### Calculated mean nearest-neighbour distance and density for crystals that contain indium

The table lists the mean nearest-neighbour distance and density of 12 crystals that contain indium, calculated with PET-OMat-S in UPET 0.3.1.

\begin{tabular}{lrrr}
\hline
crystal & structure & mean nearest-neighbour distance (Å) & density (g/cm³) \\
\hline
TiIn & P4/mmm & 3.00 & 7.03 \\
GaIn4Sb5 & Cm & 2.80 & 5.37 \\
AlIn3Ag4Te8 & C2 & 2.77 & 5.54 \\
Al3In3Ni2 & P2/m & 2.65 & 6.23 \\
AlInBSb3 & Cm & 2.47 & 5.19 \\
Al3InAsP3 & Cm & 2.41 & 3.31 \\
YSc2In3N6 & Cm & 2.30 & 6.55 \\
Y2ScInN4 & P4mm & 2.29 & 6.01 \\
Sc3Ga2InN6 & Cm & 2.20 & 5.83 \\
InAlN2 & Pm & 2.12 & 6.53 \\
Sr2InPO6 & Fm-3m & 1.99 & 5.86 \\
Al2GaInN4 & Cm & 1.94 & 5.02 \\
\hline
\end{tabular}

The table reveals no clear link between the mean nearest-neighbour distance and the density. TiIn has the highest density in the table, 7.03 g/cm³, and Al3InAsP3 the lowest, 3.31 g/cm³.